# Density, mean nearest-neighbour distance and formation energy of crystals that contain gallium

For 13 crystals that contain gallium, we calculated the density, mean nearest-neighbour distance and formation energy with MACE-MPA-0, using MACE. The results are collected in the following table. The mean atomic mass in the table is not a calculated result. It follows directly from the formula.

```
crystal              density (g/cm³)  mean atomic mass (u)  mean nearest-neighbour distance (Å)  formation energy (eV/atom)
Ga2Fe3Ag3 (Pmmm)                 8.7                    79                                2.648                       0.141
Ga2Fe3Mo3C2 (P-4m2)              8.3                    62                                2.109                       0.024
GaIn3N4 (Pm)                     6.5                    59                                2.075                      -0.080
Ga3BiSbP (Cm)                    5.8                    95                                2.499                      -0.157
Ga2CuSiN4 (P-6m2)                5.7                    36                                1.892                      -0.221
GaInN2 (I-42d)                   6.4                    53                                2.027                      -0.222
Ga6BiSbAs4 (Pmn2_1)              5.5                    87                                2.541                      -0.228
Ga4SbAs2P (Cm)                   5.0                    73                                2.453                      -0.295
Ga3In2As5 (C2)                   5.2                    81                                2.533                      -0.295
Ga7As6P (R3m)                    4.9                    69                                2.461                      -0.359
Al3GaAsP3 (Pmm2)                 3.1                    40                                2.393                      -0.544
ScAlGa2N4 (P4mm)                 5.5                    33                                2.048                      -0.751
YGaO3 (Pnma)                     6.0                    41                                2.056                      -2.854
```

In most cases, the crystal with the higher density also has the higher formation energy. This does not hold for YGaO3 and Ga4SbAs2P. The density of YGaO3 is higher (6.0 g/cm³ against 5.0 g/cm³), but its formation energy of -2.854 eV/atom is lower than the -0.295 eV/atom of Ga4SbAs2P. The formation energy is highest for Ga2Fe3Ag3 (0.141 eV/atom) and lowest for YGaO3 (-2.854 eV/atom).